For each of 15 crystals that contain boron, the mean nearest-neighbour distance, formation energy and effective electron mass were calculated with PBE using VASP 6.6.1 and are given in the table below.

```
crystal      structure  mean nearest-neighbour distance (Å)  formation energy (eV/atom)  electron mass (mₑ)
LaGaB2O6            R3                                1.554                     -2.5615                 0.6
SnPbB2O6           R-3                                1.578                     -1.9832                 0.5
AlB5N6            P31m                                1.596                     -1.0956                 0.5
AgBF4             Cmcm                                1.605                     -2.2905                 0.7
Na2Li2B2O5          P1                                1.649                     -2.1839                 0.6
Al3In2B3N8          Pm                                1.707                     -0.4820                 0.3
Sc4InB2N7           Cm                                1.869                     -0.9575                 0.7
Y4Ga3BN8            Pm                                1.919                     -0.7929                 0.3
Y3Al2BN6          P3m1                                1.928                     -0.9264                 0.3
NaBS2              R3m                                2.058                     -0.3027                 0.2
B4Sb2AsP         P-42m                                2.096                      0.1792                 0.3
GaBP2       I2_12_12_1                                2.102                     -0.2526                 0.3
Al2B3As5            C2                                2.181                     -0.0629                 0.4
In3BP4           P-43m                                2.254                     -0.0690                 0.3
Y2In3BP6            Cm                                2.411                     -0.3751                 0.3
```

Crystals with a higher formation energy mostly have a larger mean nearest-neighbour distance as well. Compare B4Sb2AsP and Y2In3BP6. The formation energy is 0.1792 eV/atom for B4Sb2AsP and -0.3751 eV/atom for Y2In3BP6, and the mean nearest-neighbour distance is 2.096 Å for B4Sb2AsP and 2.411 Å for Y2In3BP6. The crystal with the higher formation energy thus has the smaller mean nearest-neighbour distance, against the tendency. The mean nearest-neighbour distance ranges from 1.554 Å for LaGaB2O6 to 2.411 Å for Y2In3BP6.